This table holds the electron affinity, band gap and ionisation energy for 8 single layers that contain tellurium. None of it is measured: the numbers were computed with PBE+D3(BJ), using CP2K.

```
crystal       electron affinity (eV)  band gap (eV)  ionisation energy (eV)
BiSb7Te12                        3.3           0.77                   4.082
BiSb5Te9                         3.4           0.73                   4.127
Bi2Sb4Te6Se3                     3.5           0.85                   4.313
Bi4Sb2Te9                        3.5           0.77                   4.313
Sb2Te3                           4.2           0.76                   5.005
Bi2Te2Se                         4.3           0.93                   5.242
GaInTeSe                         4.1           1.30                   5.425
Sb2TeSe2                         4.9           0.73                   5.663
```

Where the ionisation energy is higher, the electron affinity is usually larger too. For GaInTeSe and Sb2Te3 the rule breaks down. The ionisation energy is 5.425 eV for GaInTeSe and 5.005 eV for Sb2Te3, while the electron affinity is 4.1 eV for GaInTeSe and 4.2 eV for Sb2Te3, so the electron affinity of GaInTeSe is smaller.